### Crystals that contain chlorine, calculated effective electron mass and band gap

This page collects calculated effective electron mass and band gap for 13 crystals that contain chlorine. The calculations used LDA in GPAW 26.7.0. Before these calculations, all structures had been relaxed with rev-vdW-DF2.

```
crystal            electron mass (mₑ)  band gap (eV)
BaMnAsCl (Cm)                    0.88            0.3
GeSnPCl (Pmn2_1)                 0.35            0.9
CdSiCl6 (R3)                     0.60            3.3
HfCl4 (P2/c)                     2.48            3.7
ZnCl2 (R-3m)                     0.34            3.8
ScInAsCl (R3m)                   1.15            1.3
In2ICl (Amm2)                    0.25            1.0
Tl2ICl (Amm2)                    0.49            1.5
SnPbCl4 (P2/m)                   0.51            2.0
AuCl3 (P2_1/c)                   1.71            0.9
SnCl2 (Pnma)                     0.80            2.9
Ge2Sn2AsS2Cl (Pm)                0.34            0.3
CoIrCl6 (C2)                     2.25            0.7
```

Knowing the band gap tells little about the effective electron mass here.

With LDA, calculated band gaps usually come out below the measured values.